**Point defects in crystals that contain titanium: maximum shift of a host atom, outward shift of the neighbours and defect formation energy**

We start with a table of 12 point defects in crystals that contain titanium. Its columns show the maximum shift of a host atom, outward shift of the neighbours and defect formation energy, each calculated with Quantum ESPRESSO 7.5 at the LDA level.

```
crystal    crystal structure                                               defect  max. shift of a host atom (Å)  mean outward shift of neighbours (Å)  defect formation energy (eV)
TiAlMoC                P-6m2                         Ti vacancy, cell of 31 atoms                           0.10                                 −0.02                          4.63
ZrTiN2                P4/mmm  N vacancy (next to 2 Ti and 4 Zr), cell of 31 atoms                           0.12                                  0.05                          3.84
Ti3V2Si3            P6_3/mcm                          V vacancy, cell of 31 atoms                           0.05                                 −0.05                          2.88
SrTiO3      cubic perovskite                         Sr vacancy, cell of 34 atoms                           0.10                                  0.08                          9.31
TiIrRu2O8               Cmm2           Ru vacancy (site 1 of 2), cell of 23 atoms                           0.20                                  0.14                          4.18
Sr2TiMnO6               I4/m                         Ti vacancy, cell of 39 atoms                           0.15                                  0.14                         12.15
TiN                rock salt                          N vacancy, cell of 53 atoms                           0.09                                  0.09                         −1.00
LaTi3Si4                  Pm           Si vacancy (site 3 of 4), cell of 31 atoms                           0.15                                  0.01                          3.19
Hf3TiO8                I-42m           Hf vacancy (4-fold site), cell of 23 atoms                           0.40                                  0.26                         17.80
TiO2                    Pbcn                          O vacancy, cell of 23 atoms                           0.25                                  0.11                          0.81
Ti4AlInC2              P-6m2                         In vacancy, cell of 31 atoms                           0.03                                  0.00                          2.54
Ti2CN                   R-3m                          C vacancy, cell of 27 atoms                           0.10                                  0.10                          0.82
```

As a rule, crystals with a larger outward shift of the neighbours also have a larger maximum shift of a host atom, though there are exceptions. Compared with the Si vacancy in LaTi3Si4, the C vacancy in Ti2CN has the larger outward shift of the neighbours (0.10 Å against 0.01 Å), yet its maximum shift of a host atom of 0.10 Å is smaller than the 0.15 Å of the Si vacancy in LaTi3Si4. The defects are neutral, and their energies are for atoms exchanged with the pure elements.